**Results for crystals that contain antimony: bulk modulus, minimum optical phonon frequency and mean nearest-neighbour distance**

The table lists bulk modulus, minimum optical phonon frequency and mean nearest-neighbour distance for 6 crystals that contain antimony, calculated with PBE in VASP.

| crystal | structure | bulk modulus (GPa) | min. optical phonon at Γ (cm⁻¹) | mean nearest-neighbour distance (Å) |
|---|---|---|---|---|
| Na2LiSbI6 | P4/m | 13.01 | −70.4 | 3.09 |
| NaHgSb | P6_3/mmc | 22.92 | −52.6 | 3.06 |
| Ga4BiSb3 | P-4m2 | 42.49 | 34.3 | 2.71 |
| AlGa2InSb4 | Cm | 42.96 | 33.7 | 2.71 |
| Ga5Sb4As | I-4m2 | 47.52 | 45.1 | 2.64 |
| AlNi2Sb | Pmm2 | 118.28 | 103.2 | 2.47 |

The mean nearest-neighbour distance spans 2.47 Å (AlNi2Sb) to 3.09 Å (Na2LiSbI6). In most cases a higher bulk modulus comes with a smaller mean nearest-neighbour distance.

Imaginary frequencies appear in the table as negative values, and their presence means the structure is not stable in this form.